**Table of elastic constant C11 and Poisson's ratio for crystals of three elements**

This table contains 10 crystals of three elements together with their elastic constant C11 and Poisson's ratio. None of the values were taken from elsewhere, since I calculated all of them with PET-OMAD-S in UPET.

```
crystal   structure  C11 (GPa)  Poisson's ratio
TiMoN2         R-3m        441             0.32
NbMoSi        P-62m        348             0.28
Co3PtSi4         R3        332             0.34
NiBiO3          R3c        239             0.34
Al2CoCu     Heusler        179             0.33
LiBeSb       P4/nmm        109             0.28
CaCN2          R-3m         98             0.40
AgSbTe2        R-3m         85             0.32
Sn4TeS3        R-3m         84             0.31
GaAgTe2       I-42d         62             0.33
```

For these crystals, knowing the Poisson's ratio does not tell me much about the elastic constant C11.